**Table of mean nearest-neighbour distance, basal-plane Drude plasma energy and c-axis product of resistivity and mean free path: crystals of space group P4/nmm**

Each row below is one of 15 crystals of space group P4/nmm, with its mean nearest-neighbour distance, basal-plane Drude plasma energy and c-axis product of resistivity and mean free path as calculated by the unnamed code using r2SCAN.

| crystal | mean nearest-neighbour distance (Å) | basal-plane Drude plasma energy (eV) | c-axis product of resistivity and mean free path (×10⁻¹⁶ Ω m²) |
|---|---|---|---|
| BaMgGa | 3.1013 | 3.93 | 231.1 |
| NaMgGe | 2.8871 | 4.54 | 50.4 |
| NaCdSi | 2.8636 | 5.32 | 46.9 |
| TaRuN | 2.1335 | 5.98 | 44.1 |
| LaGaRu | 2.7038 | 2.15 | 41.4 |
| HfTiGe | 2.6547 | 4.38 | 38.8 |
| YTiGe | 2.8234 | 2.79 | 36.5 |
| HfTaSi | 2.7178 | 4.95 | 29.2 |
| TaSiAs | 2.6081 | 2.55 | 28.3 |
| TaSiGe | 2.6958 | 6.12 | 17.3 |
| RuMoN | 2.2577 | 6.39 | 15.4 |
| NbAlC | 2.0554 | 6.78 | 13.7 |
| LaRuSi | 2.6478 | 3.30 | 12.5 |
| AlCu2 | 2.4659 | 9.98 | 8.5 |
| NbSiC | 1.9618 | 6.98 | 3.9 |

Crystals with a larger c-axis product of resistivity and mean free path tend to have a larger mean nearest-neighbour distance as well, though not in every case. An example that goes the other way: the c-axis product of resistivity and mean free path of TaRuN (44.1 ×10⁻¹⁶ Ω m²) is larger than that of TaSiGe (17.3 ×10⁻¹⁶ Ω m²), and still TaRuN has a smaller mean nearest-neighbour distance, 2.1335 Å compared with 2.6958 Å. The mean nearest-neighbour distance spans from 1.9618 Å for NbSiC up to 3.1013 Å for BaMgGa.